Minimum direct gap, effective hole mass and mean nearest-neighbour distance of crystals of three elements from calculation

We calculated the minimum direct gap, effective hole mass and mean nearest-neighbour distance of 14 crystals of three elements with LDA, using GPAW, and collect the results in the table below. The mean atomic mass is determined by the composition and is therefore not an outcome of the calculations.

| crystal | minimum direct gap (eV) | mean atomic mass (u) | hole mass (mₑ) | mean nearest-neighbour distance (Å) |
|---|---|---|---|---|
| Hf2GeN4 (R3m) | 0.72 | 69.4 | 0.817 | 1.9648 |
| ZnGeN2 (R-3m) | 1.04 | 41.5 | 0.618 | 2.0589 |
| MgZn2O3 (Imm2) | 1.54 | 33.8 | 0.687 | 1.9393 |
| Zn2BeS3 (Imm2) | 2.96 | 39.3 | 0.441 | 2.1530 |
| GaBiO3 (P6_3/mmc) | 1.72 | 65.3 | 1.221 | 2.0221 |
| SnPbO3 (Amm2) | 2.71 | 74.8 | 0.885 | 2.0774 |
| ZnAl2Te4 (I-4) | 1.67 | 90.0 | 0.273 | 2.6083 |
| LuVO4 (I4_1/amd) | 2.95 | 48.3 | 8.509 | 1.7721 |
| SrZn2P2 (P-3m1) | 0.89 | 56.1 | 0.209 | 2.5197 |
| Zn3BeS4 (P3m1) | 2.62 | 41.7 | 0.470 | 2.2117 |
| Na2Cd3Te4 (P-43m) | 0.90 | 99.3 | 0.232 | 2.8462 |
| Y5GaN6 (P-6m2) | 1.05 | 49.9 | 0.325 | 2.2278 |
| TiSi3C4 (P3m1) | 1.06 | 22.5 | 0.588 | 1.8904 |
| CdCO3 (R-3c) | 3.85 | 34.5 | 1.506 | 1.4771 |

Among the crystals considered, LuVO4 has the largest effective hole mass (8.509 mₑ), whereas SrZn2P2 has the smallest effective hole mass (0.209 mₑ). For the majority of entries, a crystal whose mean nearest-neighbour distance is larger than that of another has a smaller effective hole mass. Comparing SnPbO3 and TiSi3C4 shows a deviation from this behaviour, since SnPbO3 combines a larger mean nearest-neighbour distance (2.0774 Å against 1.8904 Å) with an effective hole mass that is larger (0.885 mₑ against 0.588 mₑ). For the 5 crystals that contain oxygen, we obtain a mean effective hole mass of 2.562 mₑ, while the rest average 0.441 mₑ.